Density, density of states near the Fermi level and mean nearest-neighbour distance of crystals of space group C2/m that contain gallium

The table lists the density, density of states near the Fermi level and mean nearest-neighbour distance of 9 crystals of space group C2/m that contain gallium, calculated with PBEsol in GPAW.

| crystal | density (g/cm³) | DOS within 0.2 eV of the Fermi level (states/eV per atom) | mean nearest-neighbour distance (Å) |
|---|---|---|---|
| Na6ZnGa2 | 2.423 | 0.39 | 2.881 |
| Al6Ga | 3.345 | 0.39 | 2.837 |
| Al4Ga | 3.580 | 0.41 | 2.835 |
| NaLiGa8 | 5.045 | 0.21 | 2.656 |
| GaIn4Te5 | 6.907 | 0.43 | 3.013 |
| TiNbGa6 | 7.524 | 0.27 | 2.654 |
| Ga4Ni3 | 7.630 | 0.46 | 2.402 |
| NbVGa6 | 7.782 | 0.23 | 2.629 |
| Ga4Ru3 | 8.529 | 0.75 | 2.514 |

For most crystals in the table, a larger mean nearest-neighbour distance is accompanied by a lower density. One deviation is found for GaIn4Te5 and Al6Ga. The mean nearest-neighbour distance is 3.013 Å for GaIn4Te5 and 2.837 Å for Al6Ga, while the density is 6.907 g/cm³ and 3.345 g/cm³, so the density of GaIn4Te5 is higher despite its larger mean nearest-neighbour distance. Among the listed crystals, the mean nearest-neighbour distance of GaIn4Te5 is largest and that of Ga4Ni3 is smallest, with 3.013 Å and 2.402 Å respectively. NaLiGa8 and TiNbGa6 have nearly the same mean nearest-neighbour distance (2.656 Å and 2.654 Å), but clearly different values of the density (5.045 g/cm³ and 7.524 g/cm³).